The table lists lattice parameter b and lattice parameter a for 11 crystals of space group P2/m that contain arsenic, calculated with PBEsol in the unnamed code. Unlike the other quantities, the mean atomic mass requires no calculation of the crystal. It is fixed by the formula.

| crystal | b (Å) | mean atomic mass (u) | a (Å) |
|---|---|---|---|
| Cr3CoAs4 | 3.56 | 64.3 | 5.378 |
| Cr3FeAs4 | 3.60 | 63.9 | 5.388 |
| MnCr3As4 | 3.58 | 63.8 | 5.457 |
| Cr3RuAs4 | 3.66 | 69.6 | 5.483 |
| CrMoAs4 | 2.99 | 74.6 | 5.526 |
| Cr3MoAs4 | 3.56 | 69.0 | 5.692 |
| NbVAs2Cl2 | 3.27 | 60.8 | 5.910 |
| NaScZn4As4 | 4.05 | 62.9 | 6.664 |
| CaMgZn4As4 | 4.09 | 62.6 | 6.799 |
| TaMoAs4 | 3.32 | 96.1 | 7.726 |
| NbMoAs4 | 3.31 | 81.4 | 7.740 |

The largest lattice parameter a in the table belongs to NbMoAs4 (7.740 Å), the smallest to Cr3CoAs4 (5.378 Å). The values of mean atomic mass and lattice parameter a in the table are not related in a clear way. A close match in mean atomic mass between MnCr3As4 and CaMgZn4As4 (63.8 u, 62.6 u) is accompanied by a clear difference in lattice parameter a (5.457 Å, 6.799 Å).